# Fermi velocity and density of states near the Fermi level of crystals of four elements

We calculated the Fermi velocity and density of states near the Fermi level of 16 crystals of four elements with LDA, using FLEUR, and the results are collected in the following table. Structural relaxation had been carried out beforehand using PBEsol.

\begin{tabular}{lrr}
\hline
crystal & mean Fermi velocity (×10⁵ m/s) & DOS within 0.2 eV of the Fermi level (states/eV per atom) \\
\hline
HgSnTeSe (Pmm2) & 6.8 & 0.23 \\
AlWCN (P3m1) & 4.0 & 0.24 \\
BeCdTeSe (R3m) & 5.6 & 0.29 \\
WMoSiC (P3m1) & 4.4 & 0.34 \\
TiAlNiRu (P4mm) & 3.9 & 0.37 \\
HfVCN (R3m) & 4.0 & 0.44 \\
IrRuSiGe (P4mm) & 5.0 & 0.48 \\
HfWSnC (R3m) & 4.8 & 0.50 \\
HfTaSiC (R3m) & 4.5 & 0.57 \\
TaVCN (P3m1) & 2.9 & 0.65 \\
TaAlNiCu (P4mm) & 4.5 & 0.70 \\
CoNiIrW (Pmmm) & 2.6 & 0.72 \\
NbAlNiRu (P4mm) & 3.4 & 0.86 \\
TaCoNiIr (Pmmm) & 2.3 & 0.90 \\
NbAlAgRu (I-4m2) & 3.2 & 0.99 \\
TiAlWMo (F-43m) & 2.5 & 1.03 \\
\hline
\end{tabular}

In general, a higher Fermi velocity is accompanied by a lower density of states near the Fermi level. An exception is IrRuSiGe: its Fermi velocity (5.0 ×10⁵ m/s) is higher than that of AlWCN (4.0 ×10⁵ m/s), yet its density of states near the Fermi level (0.48 states/eV per atom) is higher than that of AlWCN (0.24 states/eV per atom). Of all entries, HgSnTeSe shows the highest Fermi velocity, 6.8 ×10⁵ m/s, and TaCoNiIr the lowest, 2.3 ×10⁵ m/s.

Whether each of these crystals can actually be prepared lies outside the scope of such calculations, and several of them are known only as hypothetical structures.